**Minimum optical phonon frequency, density and Poisson's ratio for crystals that contain copper**

Calculations with PET-MAD-S 1.6+D3(BJ) in UPET provided the minimum optical phonon frequency, density and Poisson's ratio for the 9 crystals that contain copper in the following table. Unlike the other columns, the mean atomic mass follows from the formula alone and was not calculated.

| crystal | structure | min. optical phonon at Γ (cm⁻¹) | mean atomic mass (u) | density (g/cm³) | Poisson's ratio |
|---|---|---|---|---|---|
| Cu2WSe2S2 | Cmm2 | 81.7 | 76 | 5.6 | 0.2522 |
| CdCu2SiSe4 | I-42m | 43.0 | 73 | 5.5 | 0.3419 |
| Cu2AgPSe4 | I-42m | 23.0 | 73 | 5.7 | 0.3631 |
| In2Cu2SeS3 | C2 | 58.5 | 66 | 5.1 | 0.3529 |
| GaCu2BSe4 | I-4 | 66.5 | 65 | 5.7 | 0.2927 |
| Cu2HgSiS4 | I-42m | 42.6 | 61 | 5.3 | 0.3420 |
| AlCuSeS | Cc | 64.6 | 50 | 4.3 | 0.3245 |
| Al2Cu2SeS3 | C2 | 63.8 | 45 | 3.9 | 0.3284 |
| CuC2N3 | Cmcm | 22.9 | 22 | 2.7 | 0.3293 |

- Where the minimum optical phonon frequency is higher, the Poisson's ratio is in most cases lower.
- Compared with CuC2N3, In2Cu2SeS3 has the higher minimum optical phonon frequency (58.5 cm⁻¹ against 22.9 cm⁻¹), but its Poisson's ratio, 0.3529, is higher than the 0.3293 of CuC2N3.
- For Poisson's ratio, the extremes are Cu2AgPSe4 with 0.3631 and Cu2WSe2S2 with 0.2522.